Minimum direct gaps across crystals of space group P-4m2 that contain arsenic

For 8 crystals of space group P-4m2 that contain arsenic I calculated the minimum direct gaps with HSE06, using VASP 6.6.1, and collected the results below. All structures come from an earlier relaxation with PBEsol. The mean atomic mass is simply taken from each formula and isn't part of the calculated results.

| crystal | mean atomic mass (u) | minimum direct gap (eV) |
|---|---|---|
| Ga2SbAs | 84.0 | 0.671 |
| In6SbAs2P3 | 87.8 | 0.676 |
| B2BiAs | 76.4 | 1.322 |
| Al2Ga2Sb3As | 79.2 | 1.335 |
| GaBAs2 | 57.6 | 1.338 |
| Al2SbAs | 62.7 | 1.407 |
| B2SbAs | 54.6 | 1.492 |
| Al2AsP | 40.0 | 2.139 |

On the whole, mean atomic mass goes down as minimum direct gap goes up: where the minimum direct gap is larger, the mean atomic mass tends to be lower. Compare In6SbAs2P3 and Ga2SbAs: In6SbAs2P3 has a minimum direct gap of 0.676 eV and Ga2SbAs one of 0.671 eV, so In6SbAs2P3 has the larger minimum direct gap. Its mean atomic mass is higher, though: 87.8 u for In6SbAs2P3, 84.0 u for Ga2SbAs. Of all the crystals here, Ga2SbAs has the smallest minimum direct gap, 0.671 eV, and Al2AsP the largest, 2.139 eV.